Summary of computed density of states near the Fermi level and work function for films that contain rhodium

The table lists the density of states near the Fermi level and work function of 16 films that contain rhodium, calculated with r2SCAN in GPAW. All crystal structures had been relaxed with PBEsol before these calculations.

| crystal | crystal structure | film | DOS within 0.2 eV of the Fermi level (states/eV per atom) | work function (eV) |
|---|---|---|---|---|
| Pt2Rh3(111) | – | 11 Å, Pt at the surface | 1.14 | 5.52 |
| RhB(10-10) | NiAs type | 8.7 Å | 0.19 | 4.33 |
| Rh3W(0001) | P6_3/mmc | 10.8 Å | 0.96 | 5.23 |
| RhGe(001) | P2_13 | 9.7 Å | 0.50 | 4.54 |
| Al9Rh2(001) | – | 9 Å, Al at the surface | 0.37 | 4.46 |
| Rh2P(111) | antifluorite | 19.0 Å | 0.32 | 4.62 |
| La2CdRh2(100) | P4/mbm | 7.6 Å | 0.57 | 2.40 |
| Al7Pt2Rh2(001) | – | 9 Å, Pt at the surface | 0.43 | 4.57 |
| RhO2(001) | rutile | 7.7 Å | 0.82 | 5.48 |
| Rh2Ru3(111) | – | 11 Å, Rh at the surface | 1.22 | 4.87 |
| TiAlCoRh(110) | P4mm | 6.4 Å | 0.53 | 4.75 |
| AlNiCuRh(110) | Pmm2 | 6.4 Å | 0.78 | 4.88 |
| Rh2Ir3(111) | – | 11 Å, Rh at the surface | 1.28 | 5.07 |
| Au2Rh3(111) | – | 11 Å, Au at the surface | 1.06 | 5.15 |
| Al4CuRh(101) | – | 8 Å, Rh at the surface | 0.41 | 4.73 |
| LaRhSi3(100) | I4mm | 4.2 Å | 0.59 | 4.11 |

A tendency was seen for the work function to be larger in crystals with a higher density of states near the Fermi level. For La2CdRh2(100) and Rh2P(111), the relation was reversed: La2CdRh2(100) had the higher density of states near the Fermi level (0.57 states/eV per atom, compared with 0.32 states/eV per atom), yet its work function (2.40 eV) was smaller than that of Rh2P(111) (4.62 eV). The work function was largest for Pt2Rh3(111) (5.52 eV) and smallest for La2CdRh2(100) (2.40 eV).